Calculations with PET-OMAD-S+D3(BJ) in UPET gave the density, Young's modulus, bulk modulus and formation energy shown here. The set covers 20 crystals of two elements.

| crystal | density (g/cm³) | Young's modulus (GPa) | bulk modulus (GPa) | formation energy (eV/atom) |
|---|---|---|---|---|
| SnC7 (P-43m) | 5.358 | 483.1 | 285.0 | 1.262 |
| Ge3C5 (Cm) | 5.701 | 366.1 | 207.4 | 0.670 |
| Sn3N4 (I-43d) | 6.849 | 68.5 | 77.8 | 0.101 |
| InSb (wurtzite) | 5.891 | 47.4 | 42.1 | 0.015 |
| BAs (zinc blende) | 5.347 | 263.2 | 140.3 | -0.026 |
| AlSb (zinc blende) | 4.380 | 77.0 | 56.4 | -0.030 |
| InAs (wurtzite) | 5.756 | 62.9 | 58.5 | -0.123 |
| GaAs (zinc blende) | 5.459 | 96.3 | 69.8 | -0.267 |
| CuCl (zinc blende) | 4.601 | 20.2 | 69.9 | -0.377 |
| BP (zinc blende) | 3.076 | 321.9 | 165.8 | -0.459 |
| AlP (wurtzite) | 2.410 | 104.8 | 86.1 | -0.507 |
| AlP (zinc blende) | 2.410 | 110.1 | 87.7 | -0.512 |
| CdS (wurtzite) | 4.989 | 41.8 | 64.7 | -0.665 |
| BeCl2 (CdI2 type) | 2.668 | 41.5 | 33.5 | -1.321 |
| BeCl2 (Ibam) | 2.134 | 17.5 | 13.0 | -1.500 |
| LiBr (zinc blende) | 3.114 | 16.2 | 23.2 | -1.738 |
| LiBr (wurtzite) | 3.111 | 13.6 | 23.2 | -1.740 |
| LiBr (rock salt) | 3.861 | 54.0 | 30.6 | -1.797 |
| BaCl2 (CdI2 type) | 3.301 | 58.6 | 17.9 | -2.585 |
| BaCl2 (fluorite) | 3.760 | 22.3 | 35.6 | -2.726 |

In most cases, where the Young's modulus is higher, the bulk modulus is higher. The trend fails for BaCl2 (CdI2 type) against CuCl. Young's modulus: 58.6 GPa and 20.2 GPa. Bulk modulus: 17.9 GPa and 69.9 GPa. The bulk modulus of BaCl2 (CdI2 type) is lower despite the higher Young's modulus.